## Computed surface energy and band gap for films with (010) faces

All values below are calculated results, not measurements: surface energy and band gap of 15 films with (010) faces, obtained with HSE06 using the unnamed code.

```
crystal          crystal structure    film  surface energy (J/m²)  band gap (eV)
HfO2(010)                     Pnma   4.9 Å                    0.9           6.22
NbGaO4(010)                   P2/c  16.7 Å                    1.1           4.51
MgVO3(010)                    Cmcm  15.2 Å                    0.8           3.59
NiWO4(010)                    P2/c  11.2 Å                    0.9           3.58
Ga2O3(010)                    Pbcn   5.0 Å                    1.5           2.92
CaO2(010)                     C2/c   5.3 Å                    1.4           2.71
SrW2O6(010)                   C2/m  13.2 Å                    0.9           2.65
SrS3(010)                     Aea2   4.0 Å                    0.3           2.58
YS2(010)                      C2/m   6.4 Å                    0.7           2.55
SrAgBiSe3(010)              P2_1/m   4.2 Å                    0.3           2.46
Ag2SiSe3(010)               Cmc2_1  10.8 Å                    0.2           2.08
InCdAgSe3(010)                  Cm  10.7 Å                    0.3           1.81
Sr2ZnBiP(010)               P2_1/m   4.5 Å                    0.7           1.60
Cd4HgTe4Se(010)               Imm2  11.4 Å                    0.3           1.52
CuGe2As3(010)                   Cc  17.8 Å                    0.7           0.00
```

- Of all entries, HfO2(010) has the largest band gap, at 6.22 eV. CuGe2As3(010) has the smallest, at 0.00 eV.
- Sorting by band gap roughly sorts by surface energy as well, with a larger band gap usually meaning a higher surface energy.
- HfO2(010) and Ga2O3(010) do not fit the tendency. The band gap of HfO2(010) is larger (6.22 eV against 2.92 eV), while its surface energy is lower (0.9 J/m² against 1.5 J/m²).
- Another case of this kind concerns Ag2SiSe3(010) and CuGe2As3(010). Of the two, Ag2SiSe3(010) has the larger band gap, 2.08 eV as opposed to 0.00 eV, whereas its surface energy is lower: 0.2 J/m² against 0.7 J/m² for CuGe2As3(010).
- Splitting the table, the 7 crystals that contain oxygen average 3.74 eV in band gap, against 1.82 eV for all others.